This table holds the bulk modulus, formation energy and volume per atom that I calculated for 6 crystals that contain vanadium. The calculations were done with PBEsol in VASP.

| crystal | structure | bulk modulus (GPa) | formation energy (eV/atom) | volume per atom (Å³) |
|---|---|---|---|---|
| VSnH | P-6m2 | 134.6 | −0.07 | 12.3 |
| Nb3V | Fm-3m | 181.8 | 0.05 | 16.4 |
| ZrVB2 | P4/mmm | 190.8 | −0.26 | 11.9 |
| V4Co4SiGe3 | P-43m | 199.4 | −0.49 | 13.3 |
| VMo | Cmmm | 241.2 | −0.10 | 14.1 |
| ZrTiVN3 | I4mm | 278.9 | −1.62 | 10.1 |

As a rule, the volume per atom is larger where the formation energy is higher, though not in every case. An exception is VSnH: its formation energy (−0.07 eV/atom) is higher than that of V4Co4SiGe3 (−0.49 eV/atom), yet its volume per atom (12.3 Å³) is smaller than that of V4Co4SiGe3 (13.3 Å³). The largest volume per atom in the table belongs to Nb3V (16.4 Å³), the smallest to ZrTiVN3 (10.1 Å³).